Calculated values of minimum direct gap and volume per atom for crystals that contain gallium

The table lists the minimum direct gap and volume per atom of 15 crystals that contain gallium, which we calculate with MS2 in GPAW. Unlike the other columns, the mean atomic mass follows directly from the formula.

| crystal | mean atomic mass (u) | minimum direct gap (eV) | volume per atom (Å³) |
|---|---|---|---|
| GaInN2 (P3m1) | 53 | 0.3 | 13.63 |
| Ga4SbAs3 (P-43m) | 78 | 0.4 | 24.32 |
| Ga2InAsP2 (P3m1) | 65 | 0.6 | 23.04 |
| HfGaAu (half-Heusler) | 148 | 0.9 | 19.80 |
| GaBAs2 (P-4m2) | 58 | 1.0 | 17.95 |
| TaGaPt (half-Heusler) | 149 | 1.0 | 17.91 |
| AlGaAg2Se4 (I-4) | 79 | 1.1 | 24.57 |
| GaP (R-3m) | 50 | 1.6 | 20.72 |
| LiGaSi (half-Heusler) | 35 | 1.7 | 16.95 |
| Al2GaAsP2 (P3m1) | 43 | 2.1 | 21.31 |
| AlGa2P3 (I-4m2) | 43 | 2.2 | 20.65 |
| GaAlN2 (P-4m2) | 31 | 2.9 | 11.13 |
| GaBN2 (R3m) | 27 | 3.1 | 8.81 |
| AlGaB2N4 (Amm2) | 22 | 3.6 | 8.32 |
| LiGaO2 (R-3m) | 27 | 4.3 | 8.98 |

The minimum direct gap tends to fall as the mean atomic mass rises: where the mean atomic mass is higher, the minimum direct gap is mostly smaller. The tendency does not hold for TaGaPt and GaInN2. Although TaGaPt has the higher mean atomic mass of the two, 149 u against 53 u, its minimum direct gap of 1.0 eV is larger than the 0.3 eV of GaInN2. GaInN2 gives the smallest minimum direct gap we find in this table, 0.3 eV, while LiGaO2 gives the largest minimum direct gap, 4.3 eV.